Crystals of space group P-62m: maximum atomic spin moment and degree of spin polarisation near the Fermi level

Using VASP 6.6.1 at the r2SCAN level, we obtained the maximum atomic spin moment and degree of spin polarisation near the Fermi level of 10 crystals of space group P-62m, as listed below. Each structure had been relaxed with PBEsol before the present calculations.

| crystal | max. spin moment of an atom (μB) | degree of spin polarisation (%) |
|---|---|---|
| MnCuP | 2.89 | 10.39 |
| PdRuSi | 0.46 | 6.23 |
| MnPdGe | 3.74 | 10.40 |
| Hf3Co3SiGe2 | 0.71 | 14.05 |
| FeRhGe | 2.98 | 66.74 |
| CeHgPd | 0.86 | 42.08 |
| MnRhGe | 3.88 | 39.42 |
| ScV3As5 | 1.54 | 29.83 |
| Co5Cu | 1.79 | 57.31 |
| CoRhAs | 1.53 | 50.22 |

In the present data, degree of spin polarisation near the Fermi level and maximum atomic spin moment vary largely independently of each other. Separating the 3 crystals that contain rhodium from the rest gives mean degrees of spin polarisation near the Fermi level of 52.13 % and 24.33 %, respectively. FeRhGe shows the highest degree of spin polarisation near the Fermi level in the set, 66.74 %, and PdRuSi the lowest, 6.23 %.